## Results on lattice parameter b and maximum zone-centre phonon frequency without LO shift for crystals of space group P2_1/c that contain sulfur

The following table gives calculated values for 9 crystals of space group P2_1/c that contain sulfur. The lattice parameter b and maximum zone-centre phonon frequency without LO shift were computed with PBEsol, and all runs were performed with VASP 6.6.1.

```
crystal    b (Å)  max. phonon at Γ, no LO shift (cm⁻¹)
PdPtSe2S2   8.00                                   406
Ca2ZrSnS6   7.00                                   364
ZrS2        6.35                                   395
HfS2        6.31                                   404
OsAsS       5.90                                   482
RuAsS       5.87                                   459
RbHSO4      5.70                                  2366
IrCS4       5.67                                  1431
FeAsS       5.59                                   471
```

Where the lattice parameter b is larger, the maximum zone-centre phonon frequency without LO shift is usually lower. The comparison of PdPtSe2S2 with ZrS2 runs against this tendency. Although the lattice parameter b of PdPtSe2S2 is larger, at 8.00 Å compared with 6.35 Å, its maximum zone-centre phonon frequency without LO shift of 406 cm⁻¹ is higher than the 395 cm⁻¹ of ZrS2. An almost identical lattice parameter b, 5.70 Å for RbHSO4 and 5.67 Å for IrCS4, does not lead to a similar maximum zone-centre phonon frequency without LO shift. The values are 2366 cm⁻¹ and 1431 cm⁻¹. The present calculations do not address whether all of these crystals can be made. Certain of them exist only on paper.